Take 18 crystals that contain caesium. Their formation energy and band gap were worked out with PBEsol in Quantum ESPRESSO, and that is what the table shows.

```
crystal              formation energy (eV/atom)  band gap (eV)
Cs2ClF (P4/mbm)                          -2.296           4.79
CsLaSn2O6 (I-42m)                        -2.074           1.01
Cs3RbBr4 (Pm-3m)                         -1.898           4.25
Cs2LiInCl6 (R-3m)                        -1.744           3.34
Cs2LiInCl6 (Fm-3m)                       -1.735           2.85
CsKSnCl6 (F-43m)                         -1.564           2.47
Cs3TlCl6 (Fm-3m)                         -1.539           2.60
Cs4LiFeBr8 (P4/mmm)                      -1.416           0.00
CsPbI2Cl (Pmmm)                          -1.280           2.23
CsLaAu4O8 (I-4)                          -1.010           1.32
CsAg2Cl3 (Cmcm)                          -0.978           2.33
Cs2CrS2 (Ibam)                           -0.860           0.00
CsTi2P2 (I4/mmm)                         -0.819           0.00
Cs2CoS2 (Ibam)                           -0.806           0.00
Cs4SeS4 (P-43m)                          -0.751           1.47
CsAgP2S6 (Imm2)                          -0.400           0.87
CsW2P2 (I4/mmm)                          -0.272           0.00
CsK (P4/mmm)                              0.003           0.00
```

If you sort by formation energy, the band gaps tend to drop as you go, so a higher formation energy mostly goes with a smaller band gap. Compare Cs4SeS4 with Cs4LiFeBr8. The formation energy is higher for Cs4SeS4 (-0.751 eV/atom against -1.416 eV/atom), but the band gap of Cs4SeS4 is larger (1.47 eV against 0.00 eV). Of the crystals here, 7 contain chlorine. Their mean band gap is 2.94 eV, against 0.81 eV for the others.